Calculations with PW91 in SIESTA 5.4.2 gave densities of states near the Fermi level for 12 crystals that contain antimony, as tabulated below. Structural relaxation was done separately, with PBEsol, before these runs. Unlike the other columns, mean atomic mass follows from the formula alone.

| crystal | structure | mean atomic mass (u) | DOS within 0.2 eV of the Fermi level (states/eV per atom) |
|---|---|---|---|
| BaCaSb4 | Pm | 110.7 | 0.26 |
| AuSb3 | I4/mmm | 140.6 | 0.59 |
| AlBSbN | Pmm2 | 43.4 | 0.26 |
| La2GaAu4Sb | R-3m | 157.1 | 0.39 |
| AlIn3Sb2N2 | Pmm2 | 80.4 | 0.34 |
| GaIn2SbAs2 | P3m1 | 95.2 | 0.07 |
| In2SbP | R-3m | 95.6 | 0.46 |
| Ba2TaSbO6 | P4/mmm | 67.3 | 0.11 |
| Ga2SbP | R-3m | 73.0 | 0.42 |
| Ti3Sb | Pm-3n | 66.3 | 1.62 |
| GaInSb2N4 | I-4 | 60.5 | 0.37 |
| In2SbP | P3m1 | 95.6 | 0.05 |

Density of states near the Fermi level is highest for Ti3Sb (1.62 states/eV per atom) and lowest for In2SbP (P3m1) (0.05 states/eV per atom). In this table, density of states near the Fermi level and mean atomic mass show no clear relation.